This brief covers 10 crystals that contain vanadium. Their formation energy, volume per atom and maximum atomic spin moment were calculated with PBE, run in VASP 6.6.1. Densities calculated with PBE are usually a little low, because its volumes are slightly larger than measured. These results say nothing about whether every crystal listed can be made, and some of them exist only on paper.

<table>
<tr><th>crystal</th><th>structure</th><th>formation energy (eV/atom)</th><th>volume per atom (Å³)</th><th>max. spin moment of an atom (μB)</th></tr>
<tr><td>Hf5V4Fe11</td><td>I4/m</td><td>-0.141</td><td>13.66</td><td>2.74</td></tr>
<tr><td>Hf3V4Fe3Si6</td><td>P-62m</td><td>-0.459</td><td>14.47</td><td>2.03</td></tr>
<tr><td>Nb3VO8</td><td>P2/m</td><td>-2.546</td><td>11.62</td><td>1.84</td></tr>
<tr><td>Nb3V3ZnFe5</td><td>R3m</td><td>-0.076</td><td>13.70</td><td>1.78</td></tr>
<tr><td>V2Fe8Co13B6</td><td>Fm-3m</td><td>-0.222</td><td>9.90</td><td>1.71</td></tr>
<tr><td>La2V2ZnGa8</td><td>I4/mmm</td><td>-0.251</td><td>19.83</td><td>1.35</td></tr>
<tr><td>TiV2As</td><td>I4/mcm</td><td>-0.245</td><td>14.65</td><td>0.00</td></tr>
<tr><td>Zr2V12GaPb11</td><td>P-6m2</td><td>0.139</td><td>19.31</td><td>0.00</td></tr>
<tr><td>ScV6GaGe5</td><td>P-6m2</td><td>-0.405</td><td>15.40</td><td>0.00</td></tr>
<tr><td>KV6Au4</td><td>Fddd</td><td>0.236</td><td>18.75</td><td>0.00</td></tr>
</table>

The 4 crystals that contain iron have a mean maximum atomic spin moment of 2.06 μB, against 0.53 μB for the others. As a tendency, a larger maximum atomic spin moment goes with a smaller volume per atom.

Hf3V4Fe3Si6 and V2Fe8Co13B6 run against this: Hf3V4Fe3Si6 has the larger maximum atomic spin moment (2.03 μB against 1.71 μB), yet its volume per atom is larger, 14.47 Å³ against 9.90 Å³. La2V2ZnGa8 and TiV2As also run against the tendency. The maximum atomic spin moment of La2V2ZnGa8 is larger (1.35 μB versus 0.00 μB), but its volume per atom is larger than that of TiV2As (19.83 Å³ versus 14.65 Å³).